Calculated volume per atom and density of crystals of two elements

We report calculated volume per atom and density for 11 crystals of two elements. Calculations used CHGNet 0.3.0 in the chgnet package. Mean atomic mass is determined by the formula and was not computed.

| crystal | mean atomic mass (u) | volume per atom (Å³) | density (g/cm³) |
|---|---|---|---|
| SiO2 (P4_12_12) | 20 | 15.518 | 2.14 |
| Sc2O3 (Pna2_1) | 28 | 12.621 | 3.63 |
| Si5Ge (P-3m1) | 36 | 20.913 | 2.82 |
| Ga2O3 (Pna2_1) | 37 | 10.613 | 5.87 |
| Ni4B3 (C2/c) | 38 | 8.524 | 7.44 |
| SnS2 (Fd-3m) | 61 | 24.854 | 4.07 |
| GaAs (NiAs type) | 72 | 20.318 | 5.91 |
| Gd2O3 (Ia-3) | 72 | 16.045 | 7.50 |
| Hf3N4 (Fd-3m) | 84 | 13.381 | 10.49 |
| OsSi (P2_13) | 109 | 13.520 | 13.41 |
| WSn2 (P6_422) | 140 | 20.362 | 11.45 |

SnS2 has the largest volume per atom in the table (24.854 Å³), and Ni4B3 has the smallest volume per atom (8.524 Å³). No clear relation between mean atomic mass and volume per atom is apparent in this set.